### Lattice parameter a, density of states near the Fermi level and density of crystals of space group Pm-3

Here are 6 crystals of space group Pm-3 together with their lattice parameter a, density of states near the Fermi level and density. These values are calculated, not measured: the method is LDA, and the program is GPAW 26.7.0.

| crystal | a (Å) | DOS within 0.2 eV of the Fermi level (states/eV per atom) | density (g/cm³) |
|---|---|---|---|
| Ta7Ir | 5.13 | 0.84 | 17.9 |
| AlMo6Ge | 4.88 | 0.50 | 9.7 |
| Ta6AlAg | 5.12 | 1.38 | 15.1 |
| AlMo6Sn | 4.96 | 0.56 | 9.8 |
| AlGaMo6 | 4.88 | 0.42 | 9.6 |
| AlMo6Si | 4.86 | 0.48 | 9.1 |

If we sort by lattice parameter a, Ta7Ir comes out on top with 5.13 Å and AlMo6Si ends up last with 4.86 Å. There is a clear tendency here: where the lattice parameter a is larger, the density is usually higher too. A simple case is AlMo6Si 4.86 Å, AlMo6Ge 4.88 Å, AlMo6Sn 4.96 Å. Moving down the group, the lattice parameter a increases at every step.